**Calculated effective electron mass and minimum direct gap of crystals of space group Cm that contain oxygen**

This table covers 7 crystals of space group Cm that contain oxygen. For each, it gives the effective electron mass and minimum direct gap. We calculated them with PBE in CP2K. The crystal structures had been relaxed with PBEsol before these calculations.

<table>
<tr><th>crystal</th><th>electron mass (mₑ)</th><th>minimum direct gap (eV)</th></tr>
<tr><td>Mg2Zn5O7</td><td>0.211</td><td>1.29</td></tr>
<tr><td>Na3AgH4O4</td><td>0.423</td><td>1.34</td></tr>
<tr><td>Sc2AlGaO6</td><td>1.270</td><td>4.02</td></tr>
<tr><td>HfIn2GeO7</td><td>0.373</td><td>2.54</td></tr>
<tr><td>CdSn5O6</td><td>0.273</td><td>0.93</td></tr>
<tr><td>ZrHf2TiO8</td><td>1.023</td><td>3.16</td></tr>
<tr><td>ZrTiN2O</td><td>1.181</td><td>1.51</td></tr>
</table>

In most cases, a larger effective electron mass comes with a larger minimum direct gap. Na3AgH4O4 and HfIn2GeO7 break the pattern. The effective electron mass is 0.423 mₑ for Na3AgH4O4 and 0.373 mₑ for HfIn2GeO7. The minimum direct gap is 1.34 eV for Na3AgH4O4 and 2.54 eV for HfIn2GeO7, so that of Na3AgH4O4 is smaller.